We calculated the ionisation energy, electron affinity and band gap of 20 films that contain oxygen with PBEsol, using SIESTA 5.4.2, and collected the results in the table below. Structural relaxation had been performed beforehand with PBE.

| crystal | crystal structure | film | ionisation energy (eV) | electron affinity (eV) | band gap (eV) |
|---|---|---|---|---|---|
| In2O3(010) | Pbcn | 11.2 Å | 6.304 | 6.142 | 0.16 |
| SiGeO4(100) | P2_1 | 8.8 Å | 7.073 | 5.882 | 1.19 |
| TiO2(010) | Pbca | 13.9 Å | 7.568 | 5.373 | 2.19 |
| In2Si2O7(110) | C2/m | 15.7 Å | 7.161 | 5.193 | 1.97 |
| Ga2O3(100) | C2/m | 6.1 Å | 7.099 | 5.190 | 1.91 |
| Al2Ga2SiO8(001) | C2/m | 22.5 Å | 6.677 | 5.086 | 1.59 |
| HgAs2O6(11-20) | P-31m | 7.4 Å | 6.966 | 4.921 | 2.04 |
| ZnWO4(001) | P2/c | 7.5 Å | 7.368 | 4.696 | 2.67 |
| GaInO3(0001) | R-3 | 14.3 Å | 6.143 | 4.638 | 1.50 |
| HfSnO4(001) | P2_1/c | 8.1 Å | 6.432 | 4.372 | 2.06 |
| Si2N2O(010) | Cmc2_1 | 11.1 Å | 6.606 | 3.597 | 3.01 |
| MgZnO2(11-20) | P3m1 | 8.2 Å | 5.418 | 3.404 | 2.01 |
| CaWO4(001) | I4_1/a | 5.8 Å | 7.373 | 3.244 | 4.13 |
| MgSiO3(11-20) | R3c | 7.3 Å | 6.619 | 3.158 | 3.46 |
| Sc2Si2O7(110) | C2/m | 10.3 Å | 7.107 | 3.110 | 4.00 |
| HfO2(101) | P4_2/nmc | 11.9 Å | 6.776 | 2.676 | 4.10 |
| KBrO3(11-20) | R3m | 12.1 Å | 6.514 | 2.377 | 4.14 |
| LiTaO3(0001) | R-3 | 4.8 Å | 6.625 | 2.242 | 4.38 |
| Sr2TiSnO6(100) | I4/m | 5.6 Å | 5.116 | 2.120 | 3.00 |
| Y2O3(0001) | R-3c | 10.1 Å | 3.461 | 0.462 | 3.00 |

The largest band gap in the table was found for LiTaO3(0001), at 4.38 eV, and the smallest for In2O3(010), at 0.16 eV. A larger electron affinity was, as a rule, accompanied by a smaller band gap. The comparison of TiO2(010) with GaInO3(0001) ran counter to this: an electron affinity of 5.373 eV against 4.638 eV came with a band gap of 2.19 eV against 1.50 eV, so the band gap of TiO2(010) was larger. A further exception was found for CaWO4(001) and Sr2TiSnO6(100): CaWO4(001) had the larger electron affinity (3.244 eV against 2.120 eV), yet its band gap of 4.13 eV was larger than the 3.00 eV of Sr2TiSnO6(100). Grouping the crystals showed a mean band gap of 1.21 eV for the 3 that contain indium, against 2.88 eV for all others.